We report calculated ionisation energy and net spin moment per atom for 10 single layers. Calculations used r2SCAN in the unnamed plane-wave code.

```
crystal	ionisation energy (eV)	net moment per atom (μB)
VS2	6.3	0.33
CrOF	7.0	1.00
CrClO	6.5	1.00
CoNiO4	8.3	0.17
MgMnBr4	6.6	0.83
MnPS3	5.8	1.00
MgMnZn2Cl8	6.9	0.42
CrBrO	6.0	1.00
MgTiP2S6	4.8	0.20
CrIO	5.3	1.00
```

Despite similar ionisation energy (7.0 eV for CrOF, 6.9 eV for MgMnZn2Cl8), the net spin moment per atom differs markedly: 1.00 μB against 0.42 μB. Net spin moment per atom varies independently of ionisation energy across the listed crystals, as far as the table shows. For the subset of 4 crystals that contain chromium, the mean net spin moment per atom is 1.00 μB. For the remaining crystals it is 0.49 μB.